### Crystals of space group P-43m that contain fluorine: calculated formation energy, mean nearest-neighbour distance and band gap

Listed below are 9 crystals of space group P-43m that contain fluorine together with their formation energy, mean nearest-neighbour distance and band gap, as calculated with PBEsol in Quantum ESPRESSO 7.5.

\begin{tabular}{lrrr}
\hline
crystal & formation energy (eV/atom) & mean nearest-neighbour distance (Å) & band gap (eV) \\
\hline
InCoF4 & -1.6709 & 1.9328 & 0.000 \\
CrInF4 & -1.9401 & 1.9369 & 0.000 \\
MnInF4 & -2.0053 & 1.9765 & 0.000 \\
LiPF4 & -2.0666 & 1.8509 & 3.279 \\
AlCuF4 & -2.4346 & 1.7573 & 0.428 \\
TiInF4 & -2.5163 & 1.9715 & 0.000 \\
LiGaF4 & -2.6516 & 1.8018 & 5.559 \\
Ba4Cl5F3 & -2.9661 & 2.9756 & 5.422 \\
LiAlF4 & -3.2431 & 1.7308 & 7.006 \\
\hline
\end{tabular}

The 4 crystals that contain indium have a mean band gap of 0.000 eV, the others one of 4.339 eV. The formation energy and the band gap broadly run against each other: where the formation energy is higher, the band gap is usually smaller. The tendency breaks down for LiPF4 and TiInF4: LiPF4 has the higher formation energy of the two (-2.0666 eV/atom against -2.5163 eV/atom), yet its band gap (3.279 eV) is larger than that of TiInF4 (0.000 eV).